The table below lists the Debye temperature, density and formation energy of 12 crystals of space group P-6m2, all calculated with PET-OMAD-S in UPET.

```
crystal	elastic Debye temperature (K)	density (g/cm³)	formation energy (eV/atom)
Sc7Ti	356.6	3.34	0.041
BaAlSi	328.3	3.96	-0.391
Sc5GaN6	604.7	4.09	-1.667
SiSn	283.1	4.53	0.128
ZrTiSi2	480.8	4.64	-0.706
Ti2NCl	666.9	5.06	-1.281
Ti3MoN4	865.5	6.47	-1.498
Zr3MoN4	590.5	7.90	-1.519
HfNbV2N4	638.8	9.26	-1.373
HfVN2	560.3	10.87	-1.487
Ta6AlGeC4	410.9	13.14	-0.609
Ta3MoN4	563.0	13.80	-1.176
```

A higher Debye temperature generally goes with a lower formation energy here, although individual crystals may not follow it. One pair that goes against it is Ti2NCl and Zr3MoN4. Although Ti2NCl has the higher Debye temperature, 666.9 K compared with 590.5 K, its formation energy of -1.281 eV/atom is higher than the -1.519 eV/atom of Zr3MoN4. A mean Debye temperature of 641.4 K for the 7 crystals that contain nitrogen stands against 371.9 K for all the others.